## Ionisation energy and minimum direct gap of films that contain potassium

The table below lists 10 films that contain potassium with their ionisation energy and minimum direct gap. All values were calculated with PBE in ABINIT.

| crystal | crystal structure | film | ionisation energy (eV) | minimum direct gap (eV) |
|---|---|---|---|---|
| K3P(0001) | P6_3/mmc | 5.1 Å | 2.083 | 0.4 |
| K4Na2Te3(110) | – | 8 Å, K at the surface | 3.546 | 1.8 |
| K3I2Br(10-10) | P-3m1 | 4.3 Å | 5.179 | 2.9 |
| KI(110) | CsCl type | 15.4 Å | 5.033 | 3.0 |
| KCl(110) | CsCl type | 16.3 Å | 5.570 | 4.2 |
| KBr(001) | rock salt | 6.7 Å | 5.963 | 4.3 |
| Rb2KF3(001) | – | 8 Å, Rb at the surface | 5.424 | 4.8 |
| KF(001) | rock salt | 8.1 Å | 5.983 | 5.1 |
| KBH4(110) | F-43m | 9.4 Å | 6.522 | 5.3 |
| KAlHF3(100) | – | 7 Å, H at the surface | 7.195 | 5.9 |

In most cases, the crystal with the higher ionisation energy also has the larger minimum direct gap. K3I2Br(10-10) and KI(110) go against this tendency. With an ionisation energy of 5.179 eV, K3I2Br(10-10) is above KI(110) (5.033 eV), while the minimum direct gap of K3I2Br(10-10), 2.9 eV, is smaller than that of KI(110), 3.0 eV.